The table lists the electron affinity and band gap of 13 films with (110) faces, all calculated with HSE06 in VASP 6.6.1. All calculations start from structures previously relaxed with PBEsol.

```
crystal          crystal structure    film  electron affinity (eV)  band gap (eV)
InCuTe2(110)                 I-42d   6.5 Å                    4.45          0.906
GaAgTe2(110)                 I-42d   4.5 Å                    3.45          2.612
CdS(110)                 rock salt   9.5 Å                    4.95          0.410
Na2Mg2SbAs(110)               Pmma   6.7 Å                    3.43          1.176
ZnSe(110)              zinc blende  10.0 Å                    3.35          2.943
AlAs(110)              zinc blende  14.1 Å                    4.33          1.476
MgO(110)                 rock salt  22.3 Å                    2.18          3.551
LiTeH(110)                  Pmc2_1   3.7 Å                    1.87          4.016
Zn2SO(110)                  P4/mmm   9.5 Å                    4.29          1.918
BP(110)                zinc blende  12.8 Å                    4.78          1.195
PbTe(110)                rock salt   4.6 Å                    3.38          1.604
BeSe(110)              zinc blende   9.1 Å                    3.54          3.041
CsI(110)                 CsCl type   9.6 Å                    1.26          4.310
```

Crystals with a larger electron affinity mostly have a smaller band gap. The tendency does not hold for Zn2SO(110) and Na2Mg2SbAs(110). Of the two, Zn2SO(110) has the larger electron affinity (4.29 eV against 3.43 eV), while its band gap is larger: 1.918 eV against 1.176 eV. The band gap ranges from 0.410 eV for CdS(110) to 4.310 eV for CsI(110).